## A look at crystals of space group Pmm2 that contain tin through their density, volume per atom and lattice parameter c

For 10 crystals of space group Pmm2 that contain tin, we calculated the density, volume per atom and lattice parameter c with CHGNet 0.3.0, using the chgnet package. The results are collected in the table that follows. Only the mean atomic mass does not come from the calculations, since it is determined by the formula.

| crystal | density (g/cm³) | volume per atom (Å³) | mean atomic mass (u) | c (Å) |
|---|---|---|---|---|
| BaSn2PbO6 | 7.76 | 14.5 | 67.8 | 4.17 |
| HfSn3O8 | 7.80 | 11.8 | 55.2 | 5.40 |
| InAg6Sn | 9.07 | 20.2 | 110.1 | 5.40 |
| HfSnPb2O6 | 9.29 | 14.4 | 80.8 | 4.22 |
| Sn2SeS | 5.45 | 26.6 | 87.1 | 4.26 |
| SnPbTe2 | 6.97 | 34.6 | 145.3 | 4.62 |
| WSnO5 | 6.88 | 13.2 | 54.6 | 6.39 |
| GaCuAg5Sn | 9.23 | 17.8 | 98.9 | 4.97 |
| BaHf2SnO6 | 7.99 | 14.7 | 70.9 | 4.18 |
| VSn11O24 | 6.60 | 12.2 | 48.4 | 5.61 |

There is a general tendency in the table for a larger volume per atom to go along with a higher mean atomic mass. Compare BaSn2PbO6 and HfSnPb2O6: the volume per atom is larger for BaSn2PbO6 (14.5 Å³, against 14.4 Å³), while the mean atomic mass is lower (67.8 u, against 80.8 u). Of the crystals in the table, 6 contain oxygen. Their mean volume per atom is 13.5 Å³, against 24.8 Å³ for the others. Of all the crystals in the table, SnPbTe2 has the largest volume per atom, at 34.6 Å³, and HfSn3O8 has the smallest, at 11.8 Å³.